# On the density of states near the Fermi level and Fermi velocity of crystals that contain tantalum

Calculations with PBEsol in SIESTA 5.4.2 were made for 10 crystals that contain tantalum, and the density of states near the Fermi level and Fermi velocity obtained from them are listed below. The crystal structures had been relaxed beforehand with PBE. The mean atomic mass was not a result of the calculations. It followed directly from the formula.

```
crystal,DOS within 0.2 eV of the Fermi level (states/eV per atom),mean Fermi velocity (×10⁵ m/s),mean atomic mass (u)
TaW (R-3m),1.128,4.813,182
TaW (Cmmm),0.749,6.410,182
TaCo2Rh (P4/mmm),0.931,2.898,100
TaAlCoCu (P4mm),0.650,3.513,83
TaNbAsP (Imm2),0.177,3.375,95
TaWC2 (R-3m),0.380,7.364,97
TaNbC2 (P4/mmm),0.341,8.587,74
TaAlAgRu (F-43m),0.951,2.550,104
TaNbN2 (P3m1),0.252,3.229,75
Ta2C (CdI2 type),0.234,4.411,125
```

Across these crystals, the density of states near the Fermi level did not follow the Fermi velocity in any recognisable way. Calculations of this kind did not show whether all of these crystals could be made, and some of them existed only on paper.